For 8 crystals of space group I4mm that contain carbon I have put together the formation energy and lattice parameter a below. None of these numbers are measured. They come from PBE calculations run in GPAW. Whether all of these crystals can be made is not something these calculations show. Some of them exist only on paper.

| crystal | formation energy (eV/atom) | a (Å) |
|---|---|---|
| ZrHf3CN3 | -1.570 | 4.582 |
| Hf3TiCN3 | -1.528 | 4.522 |
| ZrHf2C2N | -1.260 | 3.278 |
| Hf2NbC2N | -1.121 | 3.217 |
| HfTaNbC3 | -0.760 | 3.206 |
| Hf2TiC2N | -1.204 | 3.202 |
| TiTaNbC3 | -0.761 | 3.140 |
| TiNb2CN2 | -1.099 | 3.107 |

The lattice parameter a is largest for ZrHf3CN3 (4.582 Å) and smallest for TiNb2CN2 (3.107 Å). There is a tendency for a higher formation energy to go with a smaller lattice parameter a. It is a tendency, not a strict rule. The tendency does not hold for HfTaNbC3 and TiNb2CN2. Although HfTaNbC3 has a higher formation energy (-0.760 eV/atom against -1.099 eV/atom), its lattice parameter a (3.206 Å) is larger than that of TiNb2CN2 (3.107 Å). Averaged over the 4 crystals that contain niobium, the lattice parameter a is 3.167 Å. For the remaining crystals the mean is 3.896 Å.